The table below lists lattice parameter a and maximum zone-centre phonon frequency without LO shift for 10 crystals of space group P6_3mc, calculated with GFN1-xTB in tblite 0.8.0.

| crystal | a (Å) | max. phonon at Γ, no LO shift (cm⁻¹) |
|---|---|---|
| WSeS | 3.24 | 419 |
| Al3As2P | 3.92 | 429 |
| GeC | 3.27 | 685 |
| In3As2P | 4.25 | 340 |
| SiSn | 4.26 | 362 |
| TiC | 3.06 | 785 |
| SiSn3 | 4.43 | 347 |
| In3AsP2 | 4.22 | 349 |
| SiGe3 | 4.06 | 323 |
| Ge3C | 3.76 | 530 |

The highest maximum zone-centre phonon frequency without LO shift in the table is that of TiC, at 785 cm⁻¹, and the lowest is that of SiGe3, at 323 cm⁻¹. A higher maximum zone-centre phonon frequency without LO shift mostly goes together with a smaller lattice parameter a in this table.

SiSn and SiGe3 do not follow the tendency. The maximum zone-centre phonon frequency without LO shift is 362 cm⁻¹ for SiSn and 323 cm⁻¹ for SiGe3, so higher for SiSn, while the lattice parameter a of SiSn (4.26 Å) is larger than that of SiGe3 (4.06 Å). A further exception concerns Ge3C and WSeS. Ge3C has the higher maximum zone-centre phonon frequency without LO shift of the two (530 cm⁻¹ against 419 cm⁻¹), yet its lattice parameter a is larger than that of WSeS (3.76 Å against 3.24 Å).